**Distance to the site's neighbours and change in volume per atom across point defects in crystals that contain titanium**

The distance to the site's neighbours and change in volume per atom shown below for 9 point defects in crystals that contain titanium were calculated with SevenNet-l3i5, with every run done in SevenNet.

| crystal | crystal structure | defect | mean distance to neighbours (Å) | change in volume (%) |
|---|---|---|---|---|
| TiTaN2 | P-6 | 11.1% Bi | 2.405 | 2.099 |
| TiSiO4 | F-43m | Ga-doped, cell of 24 atoms | 1.813 | -0.391 |
| SrTiO3 | I4/mcm | Se-doped, cell of 40 atoms | 2.030 | 0.677 |
| Hf3Ti5Si8 | Pm | 12.5% Al | 2.683 | 1.963 |
| TiN | rock salt | 6.25% O | 2.212 | 0.345 |
| Ti8N5 | P-4m2 | C-doped, cell of 26 atoms | 2.143 | 1.016 |
| ZrTiN2 | R-3m | O-doped, cell of 28 atoms | 2.296 | 0.275 |
| Hf2Ti2AlN3 | P6_3/mmc | 5.56% As | 2.477 | 2.757 |
| TiO2 | P4_2/mnm | Ag-doped, cell of 48 atoms | 2.109 | 0.956 |

Crystals with a larger change in volume per atom tend to have a larger distance to the site's neighbours as well, though not without exceptions. Ag-doped TiO2 goes against the trend when set beside O-doped ZrTiN2. Its change in volume per atom is larger, 0.956 % against 0.275 %, while its distance to the site's neighbours is smaller, 2.109 Å against 2.296 Å. Of all the crystals in the table, Hf2Ti2AlN3 with 5.56% As has the largest change in volume per atom (2.757 %) and Ga-doped TiSiO4 has the smallest change in volume per atom (-0.391 %).